**The distance to the site's neighbours and substitution energy of carbon-doped crystals**

For 10 carbon-doped crystals, we calculated the distance to the site's neighbours and substitution energy with MACE-MPA-0, using MACE, and gathered the results in the table.

```json
[
  {"crystal": "BN", "crystal structure": "zinc blende", "defect": "C-doped, cell of 54 atoms", "mean distance to neighbours (Å)": 1.5661, "substitution energy (eV)": 2.68},
  {"crystal": "Si3N4", "crystal structure": "P6_3/m", "defect": "C-doped, cell of 42 atoms", "mean distance to neighbours (Å)": 1.7858, "substitution energy (eV)": 2.88},
  {"crystal": "SiP", "crystal structure": "–", "defect": "C-doped, sheet, cell of 36 atoms", "mean distance to neighbours (Å)": 1.8312, "substitution energy (eV)": 1.32},
  {"crystal": "Si3Ge3N8", "crystal structure": "R3", "defect": "C-doped, cell of 28 atoms", "mean distance to neighbours (Å)": 1.8573, "substitution energy (eV)": 2.25},
  {"crystal": "AlIn2N3", "crystal structure": "P3m1", "defect": "C-doped, cell of 36 atoms", "mean distance to neighbours (Å)": 2.1361, "substitution energy (eV)": 1.92},
  {"crystal": "GaIn3N4", "crystal structure": "P3m1", "defect": "C-doped, cell of 32 atoms", "mean distance to neighbours (Å)": 2.1535, "substitution energy (eV)": 1.83},
  {"crystal": "TaNbN", "crystal structure": "P31m", "defect": "C-doped, cell of 27 atoms", "mean distance to neighbours (Å)": 2.1773, "substitution energy (eV)": 1.14},
  {"crystal": "ScTaN2", "crystal structure": "P6_3/mmc", "defect": "C-doped, cell of 32 atoms", "mean distance to neighbours (Å)": 2.2360, "substitution energy (eV)": 2.34},
  {"crystal": "In2PN", "crystal structure": "P3m1", "defect": "C-doped, cell of 36 atoms", "mean distance to neighbours (Å)": 2.2531, "substitution energy (eV)": 1.54},
  {"crystal": "AcN", "crystal structure": "wurtzite", "defect": "C-doped, cell of 48 atoms", "mean distance to neighbours (Å)": 2.6274, "substitution energy (eV)": 3.18}
]
```

Whatever the distance to the site's neighbours, the substitution energy seems to go its own way in this table. No crystal in the table exceeds the substitution energy of C-doped AcN, at 3.18 eV, and none falls below that of C-doped TaNbN, at 1.14 eV. These are neutral defects, and any atom added or removed is exchanged with its pure element.